Below you'll find elastic constant C11, elastic constant C33 and transverse speed of sound for 19 crystals that contain niobium. These are calculated values (MACE-MPA-0, run in MACE). The values for mean atomic mass follow from the formula alone and weren't calculated.

```
crystal     structure  C11 (GPa)  mean atomic mass (u)  C33 (GPa)  transverse speed of sound (km/s)
TiNbN2          P-3m1     569.43                  42.2     611.37                              4.85
HfNbWC3          P3m1     547.48                  81.9     521.58                              3.78
TaNbN          P4/nmm     402.09                  96.0     495.37                              2.47
HfNbSi2O8       I-4m2     346.07                  38.0     449.42                              3.94
NbCo6W          P-6m2     418.58                  78.8     448.94                              3.19
LaNbSiGeO8      I-4m2     222.24                  38.4     440.02                              2.71
TaNbP2          P-6m2     282.42                  84.0     397.48                              3.49
Hf3Nb2MoN6      P-3m1     399.45                  75.1     322.66                              2.94
HfNbO4        P-42_1m     239.87                  55.9     322.43                              3.14
TiNb2Ru3       P4/mmm     340.36                  89.5     321.98                              2.61
BaCaNb2O6      P4/mmm     321.20                  45.9     321.46                              3.38
NbAs2          I4/mmm     284.28                  80.9     293.74                              3.34
Ti2NbRu3       P4/mmm     365.89                  82.0     284.80                              2.81
ZrNbN            P3m1     307.49                  66.0     283.05                              2.88
NbWSiC            R3m     260.74                  79.2     229.45                              2.46
NbGaO4          I-4m2     261.08                  37.8     193.65                              3.07
NbNiSi       P4_2/mmc     205.84                  59.9     166.91                              2.39
NbPbAsO6         P312     200.17                  52.3     109.10                              2.51
NbGaC2            R3m     184.64                  46.7     106.02                              2.48
```

- Of all the crystals listed, TiNbN2 has the highest elastic constant C11 and NbGaC2 the lowest elastic constant C11: 569.43 GPa and 184.64 GPa, respectively.
- There is a general tendency for the elastic constant C11 to be higher where the elastic constant C33 is higher, with some exceptions.
- One exception is LaNbSiGeO8 compared with Ti2NbRu3: the elastic constant C33 of LaNbSiGeO8 is higher (440.02 GPa against 284.80 GPa), but its elastic constant C11 is lower, at 222.24 GPa against 365.89 GPa.